## A survey of crystals that contain sulfur by calculated volume per atom, formation energy and density

In what follows, 10 crystals that contain sulfur are compared by their volume per atom, formation energy and density, all calculated with PBEsol in VASP.

\begin{tabular}{lrrr}
\hline
crystal & volume per atom (Å³) & formation energy (eV/atom) & density (g/cm³) \\
\hline
Au2GeS3 (Fdd2) & 21.5 & -0.0974 & 7.3 \\
Hg7Se2S5 (I-4m2) & 26.5 & -0.1781 & 7.7 \\
GePb2Se2S (Immm) & 25.4 & -0.4019 & 7.4 \\
SnPb2SeS2 (I4mm) & 26.0 & -0.5002 & 7.2 \\
Mo6PbS8 (R-3) & 18.2 & -0.7585 & 6.3 \\
MoS2O9 (P-3m1) & 10.3 & -0.8123 & 4.1 \\
YGeSbS4 (I-4m2) & 22.5 & -0.8598 & 4.3 \\
Mg3CdSe2S2 (P3m1) & 24.8 & -1.1326 & 3.4 \\
Pr2CuS4 (I4/mmm) & 20.1 & -1.4519 & 5.6 \\
ZrSeS (C2) & 23.9 & -1.4531 & 4.7 \\
\hline
\end{tabular}

At the top of the range in formation energy stands Au2GeS3 with -0.0974 eV/atom, while ZrSeS, with -1.4531 eV/atom, sits at the bottom. As a rule, the formation energy tends to be higher where the density is higher. An exception appears with Pr2CuS4 and MoS2O9. Although Pr2CuS4 has the higher density (5.6 g/cm³ against 4.1 g/cm³), its formation energy of -1.4519 eV/atom is lower than the -0.8123 eV/atom of MoS2O9. The 3 crystals that contain germanium have a mean formation energy of -0.4530 eV/atom, the others one of -0.8981 eV/atom.